## Calculated c-axis phonon-limited resistivity at 300 K, shear modulus and electron mean free path at 300 K of crystals of space group I4mm

All c-axis phonon-limited resistivity at 300 K, shear modulus and electron mean free path at 300 K values for the 7 crystals of space group I4mm below were calculated in the unnamed plane-wave code at the PBEsol level.

```
crystal   c-axis phonon-limited resistivity at 300 K (μΩ cm)  shear modulus (GPa)  electron mean free path at 300 K (nm)
TiTaNbC3                                               15.13               223.65                                   5.67
ZrHfAlN3                                              144.87               190.01                                   7.66
TiAlIr                                                 35.28                80.34                                   3.90
SrRhGe3                                                21.20                40.90                                   8.06
BaAl3Cu                                                29.28                36.57                                   6.55
SrGa3Pt                                                24.09                32.03                                   7.19
BaGa3Pt                                                39.80                31.06                                   5.90
```

Of all the crystals in the table, TiTaNbC3 shows the highest shear modulus (223.65 GPa) and BaGa3Pt the lowest (31.06 GPa). The values give no clear sign that the c-axis phonon-limited resistivity at 300 K depends on the shear modulus here.